### Crystals that contain tin: density, volume per atom and formation energy

The following table gives calculated values of density, volume per atom and formation energy for 13 crystals that contain tin. All calculations used revPBE and were run in SIESTA.

```
crystal,density (g/cm³),volume per atom (Å³),formation energy (eV/atom)
GeSnSb4Te8 (P2/m),6.26,32.21,-0.04
InSn3 (I4/mmm),6.68,29.25,0.07
GeSnSb4Se8 (P2/m),5.75,27.04,-0.09
Mg8GeSn3 (Pm-3m),3.32,25.96,-0.18
SiSn (NiAs type),5.15,23.69,0.44
InAu6Sn (P4/mmm),14.83,19.81,-0.06
GeSnO4 (I-4),3.58,19.72,-1.22
Ba2ZrSnO6 (P4/mmm),6.30,15.30,-2.64
InCu6Sn (P4/mmm),8.45,15.10,0.07
ZrSnPb2O6 (P4/mmm),8.08,14.81,-1.75
Sr2ZrSnO6 (P4/mmm),5.46,14.62,-2.61
Ca2ZrSnO6 (P4/mmm),4.52,14.18,-2.48
Hf3SnO8 (I-42m),9.22,11.74,-2.92
```

In general, the higher the formation energy, the larger the volume per atom, although the trend is not strict. The trend does not hold for every pair. InCu6Sn has the higher formation energy (0.07 eV/atom against -0.18 eV/atom), yet its volume per atom is smaller than that of Mg8GeSn3 (15.10 Å³ against 25.96 Å³). A further exception is SiSn. Its formation energy is higher than that of GeSnSb4Te8 (0.44 eV/atom against -0.04 eV/atom), yet its volume per atom is smaller (23.69 Å³ against 32.21 Å³). Reading down the formation energy column, the highest value is that of SiSn, 0.44 eV/atom, and the lowest value is that of Hf3SnO8, -2.92 eV/atom. Averaged over the 6 crystals that contain oxygen, the formation energy is -2.27 eV/atom, compared with 0.03 eV/atom for the remaining crystals. The series Ca2ZrSnO6 -2.48 eV/atom, Sr2ZrSnO6 -2.61 eV/atom, Ba2ZrSnO6 -2.64 eV/atom varies only one element down a group of the periodic table. The formation energy falls at every step.